Results for crystals of four elements: effective electron mass and band gap

The values in this table come from PW91 calculations in SIESTA and cover the effective electron mass and band gap of 13 crystals of four elements. The crystal structures come from a prior relaxation with PBE. The calculations do not produce the mean atomic mass. It comes directly from the chemical formula.

| crystal | structure | mean atomic mass (u) | electron mass (mₑ) | band gap (eV) |
|---|---|---|---|---|
| Y4ZrHf3O14 | R-3m | 54.83 | 0.68 | 3.17 |
| BaCdSeO | Pm | 86.18 | 0.26 | 0.45 |
| CaPtB2O6 | R-3 | 35.28 | 2.84 | 2.16 |
| Zr2HfGe3O9 | P-3m1 | 48.19 | 0.57 | 1.90 |
| Zr4BiSb3O14 | R-3m | 52.87 | 0.55 | 2.08 |
| SrLu2SnO6 | R32 | 65.23 | 0.34 | 0.98 |
| Zr2HfSiO8 | Amm2 | 43.08 | 0.79 | 3.47 |
| LaYSc2O6 | P-3m1 | 41.37 | 0.98 | 3.22 |
| SrLa2SnO6 | R32 | 58.01 | 0.55 | 1.63 |
| Li2NbAsO6 | R3 | 27.77 | 1.01 | 2.72 |
| AlGaBP3 | C222_1 | 33.41 | 0.34 | 1.26 |
| TaNbAg2O6 | C2/c | 58.56 | 0.81 | 2.28 |
| Ba3Zr2HfO9 | P-3m1 | 61.13 | 0.49 | 3.18 |

Of all entries, Zr2HfSiO8 reaches the largest band gap (3.47 eV), while BaCdSeO shows the smallest (0.45 eV). Crystals with a larger effective electron mass mostly have a larger band gap as well. CaPtB2O6 departs from this tendency: its effective electron mass is larger than that of Zr2HfSiO8 (2.84 mₑ against 0.79 mₑ), yet its band gap is smaller (2.16 eV against 3.47 eV). The comparison of Zr2HfGe3O9 with Ba3Zr2HfO9 gives another counterexample. Although Zr2HfGe3O9 has the larger effective electron mass of the two (0.57 mₑ against 0.49 mₑ), its band gap is smaller than that of Ba3Zr2HfO9, at 1.90 eV against 3.18 eV. Among the 4 crystals that contain hafnium, the mean band gap is 2.93 eV, against 1.86 eV for all other entries.

Measured band gaps are usually larger than those from PW91. Whether each of these crystals can actually be made lies outside what such calculations show, and some exist only on paper.